# Crystals of space group Pmmm that contain antimony: lattice parameter a, formation energy, lattice parameter b and density

Calculations with PET-OMat-S in UPET gave the lattice parameter a, formation energy, lattice parameter b and density of the 6 crystals of space group Pmmm that contain antimony listed here.

| crystal | a (Å) | formation energy (eV/atom) | b (Å) | density (g/cm³) |
|---|---|---|---|---|
| LiSbS2 | 3.4163 | -0.4488 | 3.7596 | 3.5 |
| AgSbS2 | 3.5724 | -0.0252 | 3.8701 | 4.8 |
| Ti2AlSb | 3.9067 | -0.3026 | 4.0991 | 5.7 |
| LiLaCdSb2 | 4.2544 | -0.5823 | 4.3765 | 6.3 |
| Ti4Al2BiSb | 3.9387 | -0.1836 | 4.5724 | 6.5 |
| CaLiAlSb2 | 4.3181 | -0.1128 | 5.3454 | 3.1 |

Of the crystals listed, CaLiAlSb2 had the largest lattice parameter b, 5.3454 Å, and LiSbS2 had the smallest lattice parameter b, 3.7596 Å. Crystals with a larger lattice parameter b tended to have a larger lattice parameter a as well. An exception was Ti4Al2BiSb: its lattice parameter b of 4.5724 Å was larger than the 4.3765 Å of LiLaCdSb2, yet its lattice parameter a, 3.9387 Å, was smaller than that of LiLaCdSb2, 4.2544 Å. Averaged over the 3 crystals that contain aluminium, the lattice parameter b was 4.6723 Å, and over the rest 4.0021 Å.